Calculations with PET-MAD-S 1.6 in UPET were carried out for 9 crystals of space group P-6m2 that contain phosphorus, and the resulting volume per atom, minimum optical phonon frequency and elastic constant C12 are collected in the table.

```
crystal    volume per atom (Å³)  min. optical phonon at Γ (cm⁻¹)  C12 (GPa)
LuZn3As2P                  24.8                             26.6       58.9
TiWPC                      12.4                             89.8      142.1
Na6PN                      19.6                             54.2       40.0
Rb4PCl                     36.0                             32.7       22.5
Rb4PBr                     37.7                             16.7       20.4
Sr2Y2P2C                   27.2                             59.5       56.1
KPb2PCl2                   29.0                             36.3       26.1
KSnPBr2                    31.8                           -213.5       26.3
Ta2AsP                     16.5                            142.2       92.6
```

A higher elastic constant C12 mostly goes together with a smaller volume per atom in this table. Exceptions exist, such as LuZn3As2P compared with Na6PN. The elastic constant C12 of LuZn3As2P (58.9 GPa) is higher than that of Na6PN (40.0 GPa), but its volume per atom (24.8 Å³) is larger than 19.6 Å³. In terms of volume per atom, Rb4PBr comes out on top with 37.7 Å³, and TiWPC at the bottom with 12.4 Å³. In the table above, imaginary phonon frequencies are listed as negative numbers. Where such a frequency appears, the structure is not stable in the form given.